# Results for crystals of space group I4/mmm: longitudinal speed of sound and Poisson's ratio

For 11 crystals of space group I4/mmm, the table gives the longitudinal speed of sound and Poisson's ratio. The values come from calculations with MACE-MPA-0, carried out in MACE.

```
crystal,longitudinal speed of sound (km/s),Poisson's ratio
NiAuSn,3.193,0.399
ThCr2Ge2,4.047,0.380
V7Ru,6.564,0.359
Fe3Ni4Pt,5.694,0.298
Ba4BiSb2AsO12,5.422,0.285
NbGe2,5.905,0.267
Mn3GaCo4,6.226,0.266
K5Sr2Bi3,2.595,0.259
K5Sr2As3,3.419,0.255
K5Sr2Sb3,3.144,0.252
NbSi2,7.331,0.248
```

The Poisson's ratio is highest for NiAuSn (0.399). It is lowest for NbSi2 (0.248). In these data, the longitudinal speed of sound and the Poisson's ratio appear unrelated. For the 3 crystals that contain strontium, the mean Poisson's ratio is 0.255. It is 0.313 for all other crystals.